We used UPET with PET-OMat-S to calculate the density and formation energy of 10 crystals of three elements, and the table summarizes what came out.

```
crystal          density (g/cm³)  formation energy (eV/atom)
Na5BrCl4 (R-3m)             2.33                       −1.90
Ca2SbBr (P-6m2)             3.06                       −1.33
ZrNiP2 (P4/nmm)             6.05                       −0.97
Na3AsS4 (I-43m)             2.50                       −0.76
Li3Fe3Se4 (Cm)              4.24                       −0.49
MnZnSe2 (P-3m1)             5.82                       −0.40
Ge2Sb2S5 (Cm)               4.09                       −0.21
TaSi7C8 (P3m1)              4.48                       −0.16
CoPdB2 (Pmn2_1)             8.46                       −0.15
Fe2PdPt (P3m1)             12.28                       −0.03
```

There is a general tendency for the formation energy to be higher where the density is higher. A counterexample is ZrNiP2, whose density (6.05 g/cm³) is higher than that of Ge2Sb2S5 (4.09 g/cm³) but whose formation energy (−0.97 eV/atom) is lower than the value for Ge2Sb2S5 (−0.21 eV/atom). At one end of the range sits Fe2PdPt, whose density is 12.28 g/cm³, and at the other end sits Na5BrCl4, with 2.33 g/cm³.